### A table of minimum optical phonon frequency, density, maximum zone-centre phonon frequency without LO shift and volume per atom for crystals that contain aluminium

Collected here are the minimum optical phonon frequency, density, maximum zone-centre phonon frequency without LO shift and volume per atom of 9 crystals that contain aluminium, as obtained from PET-OMat-S calculations in UPET.

<table>
<tr><th>crystal</th><th>min. optical phonon at Γ (cm⁻¹)</th><th>density (g/cm³)</th><th>max. phonon at Γ, no LO shift (cm⁻¹)</th><th>volume per atom (Å³)</th></tr>
<tr><td>La6AlSn (P4/mmm)</td><td>38</td><td>6.451</td><td>164</td><td>31.505</td></tr>
<tr><td>AlIn3Ni2 (Cmmm)</td><td>70</td><td>7.148</td><td>248</td><td>18.927</td></tr>
<tr><td>ZnAl6Hg (P4/mmm)</td><td>-32</td><td>5.077</td><td>265</td><td>17.494</td></tr>
<tr><td>Ti4Al3CoCu8 (P4/mmm)</td><td>48</td><td>6.411</td><td>277</td><td>13.593</td></tr>
<tr><td>AlCoNiPt (Pmmm)</td><td>120</td><td>11.151</td><td>306</td><td>12.646</td></tr>
<tr><td>LaAl2 (cubic Laves)</td><td>101</td><td>4.727</td><td>316</td><td>22.583</td></tr>
<tr><td>Al2InBAs4 (P3m1)</td><td>44</td><td>4.412</td><td>578</td><td>22.547</td></tr>
<tr><td>Al3SbAsN (P3m1)</td><td>47</td><td>3.940</td><td>649</td><td>20.484</td></tr>
<tr><td>Al5Ga5C6N2 (P3m1)</td><td>59</td><td>4.500</td><td>790</td><td>11.964</td></tr>
</table>

Al5Ga5C6N2 has the highest maximum zone-centre phonon frequency without LO shift in the table, 790 cm⁻¹, and La6AlSn the lowest maximum zone-centre phonon frequency without LO shift, 164 cm⁻¹. On the whole, a higher density goes with a lower maximum zone-centre phonon frequency without LO shift in this table. For AlCoNiPt and La6AlSn the tendency does not hold. With 11.151 g/cm³, the density of AlCoNiPt is higher than the 6.451 g/cm³ of La6AlSn, yet its maximum zone-centre phonon frequency without LO shift, 306 cm⁻¹, is higher than 164 cm⁻¹. The phonon frequencies are tabulated with imaginary values given as negative numbers, so a negative entry signals that the structure is not stable in this form.